Films that contain indium, with surface energy and mean nearest-neighbour distance

The table lists surface energy and mean nearest-neighbour distance for 10 films that contain indium. All values were calculated with MACE-MPA-0 in MACE.

| crystal | crystal structure | film | surface energy (J/m²) | mean nearest-neighbour distance (Å) |
|---|---|---|---|---|
| KIn4(100) | I4/mmm | 4.9 Å | 0.37 | 3.164 |
| YSc3InN5(010) | Imm2 | 4.6 Å | 0.97 | 2.198 |
| InAlN2(110) | I-42d | 8.2 Å | 1.70 | 1.926 |
| InBi(110) | zinc blende | 11.9 Å | 0.27 | 2.935 |
| Sc2GaInN4(110) | P4/mmm | 4.5 Å | 0.92 | 2.143 |
| SrIn2SbP(11-20) | P6_3mc | 4.4 Å | 0.42 | 2.728 |
| AlIn2Sb2P(010) | Imm2 | 6.6 Å | 0.46 | 2.619 |
| Ga2In3SbAs4(100) | Imm2 | 8.5 Å | 0.43 | 2.575 |
| CaAlInO4(11-20) | R3m | 6.8 Å | 0.63 | 1.973 |
| In2Ir(010) | Fddd | 10.0 Å | 0.85 | 2.715 |

A higher surface energy mostly goes with a smaller mean nearest-neighbour distance here. The trend is not followed by YSc3InN5(010) and CaAlInO4(11-20). The surface energy of YSc3InN5(010) is higher (0.97 J/m², against 0.63 J/m² for CaAlInO4(11-20)), while the mean nearest-neighbour distance of YSc3InN5(010), at 2.198 Å, is larger than the 1.973 Å of CaAlInO4(11-20). One more exception concerns In2Ir(010) and Ga2In3SbAs4(100). The surface energy is higher for In2Ir(010) (0.85 J/m²) than for Ga2In3SbAs4(100) (0.43 J/m²), while the mean nearest-neighbour distance of In2Ir(010) (2.715 Å) is larger than that of Ga2In3SbAs4(100) (2.575 Å). At 3.164 Å, the mean nearest-neighbour distance of KIn4(100) is the largest in the table. The smallest is that of InAlN2(110), at 1.926 Å.